### Computed mean nearest-neighbour distance, density and band gap for crystals that contain cadmium

The table lists the mean nearest-neighbour distance, density and band gap of 16 crystals that contain cadmium, calculated with PBEsol+D3(BJ) in GPAW 26.7.0. The mean atomic mass is not a calculated result but follows directly from the chemical formula. The calculations say nothing about whether each of these crystals can be produced. A number of them exist on paper only.

<table>
<tr><th>crystal</th><th>mean nearest-neighbour distance (Å)</th><th>mean atomic mass (u)</th><th>density (g/cm³)</th><th>band gap (eV)</th></tr>
<tr><td>NaCdF3 (cubic perovskite)</td><td>2.34</td><td>38</td><td>3.95</td><td>2.38</td></tr>
<tr><td>Zn2CdSeS2 (P3m1)</td><td>2.34</td><td>64</td><td>5.00</td><td>1.33</td></tr>
<tr><td>Cd4SeS3 (P-43m)</td><td>2.51</td><td>78</td><td>5.25</td><td>0.89</td></tr>
<tr><td>In2CdSnAs2P2 (Fmm2)</td><td>2.54</td><td>84</td><td>5.42</td><td>0.17</td></tr>
<tr><td>Li2CdGeO4 (C2/m)</td><td>1.98</td><td>33</td><td>5.51</td><td>2.04</td></tr>
<tr><td>Cd3SnTeSe3 (P3m1)</td><td>2.67</td><td>103</td><td>5.63</td><td>0.56</td></tr>
<tr><td>ZnCdSe2 (P3m1)</td><td>2.46</td><td>84</td><td>5.74</td><td>0.73</td></tr>
<tr><td>In2CdSe4 (I-42m)</td><td>2.59</td><td>94</td><td>5.89</td><td>0.66</td></tr>
<tr><td>CdCu2GeSe4 (I-42m)</td><td>2.40</td><td>79</td><td>5.93</td><td>0.00</td></tr>
<tr><td>Zn2Cd4Te5Se (Pmm2)</td><td>2.65</td><td>108</td><td>6.05</td><td>0.76</td></tr>
<tr><td>CdTe (zinc blende)</td><td>2.77</td><td>120</td><td>6.10</td><td>0.78</td></tr>
<tr><td>CdSnO2 (I4mm)</td><td>2.15</td><td>66</td><td>6.27</td><td>0.76</td></tr>
<tr><td>Cd3HgTeSe3 (P3m1)</td><td>2.63</td><td>113</td><td>6.53</td><td>0.00</td></tr>
<tr><td>CdSnTe2 (P4/mmm)</td><td>3.02</td><td>122</td><td>7.35</td><td>0.00</td></tr>
<tr><td>CdHg3Te4 (P-43m)</td><td>2.78</td><td>153</td><td>7.67</td><td>0.00</td></tr>
<tr><td>CdO (rock salt)</td><td>2.33</td><td>64</td><td>8.47</td><td>0.00</td></tr>
</table>

The table shows band gap and density moving in opposite directions: where the band gap is larger, the density is mostly lower. The tendency does not hold for CdTe and In2CdSnAs2P2. Although CdTe has a larger band gap (0.78 eV, against 0.17 eV for In2CdSnAs2P2), its density of 6.10 g/cm³ is higher than the 5.42 g/cm³ of In2CdSnAs2P2.